For 13 sheets that contain selenium, we calculated the minimum direct gap and energy above the bulk with PBE+D3(BJ) in the unnamed code, and the results are gathered in the table below.

```
crystal,form,minimum direct gap (eV),energy above the bulk (J/m²)
SnSe2,5 layers,0.8,0.386
Ga3In3Te4Se2,single layer,1.4,0.300
Hf3Se5S,2 layers,0.7,0.436
In6Se5S,2 layers,1.1,0.318
WMoSe4,4 layers,1.2,0.597
WMoSe3S,2 layers,1.2,0.591
Zr3TiSe8,2 layers,0.5,0.443
W3Se2S4,single layer,1.8,0.570
Bi2TeSe2,2 layers,0.7,0.425
As2Se3,3 layers,0.7,0.540
PtSnSe4,2 layers,0.7,0.438
GaInSe3,single layer,0.5,0.373
GeSn2Se6,3 layers,0.5,0.372
```

If we compare the minimum direct gap with the energy above the bulk, no consistent pattern appears for these crystals.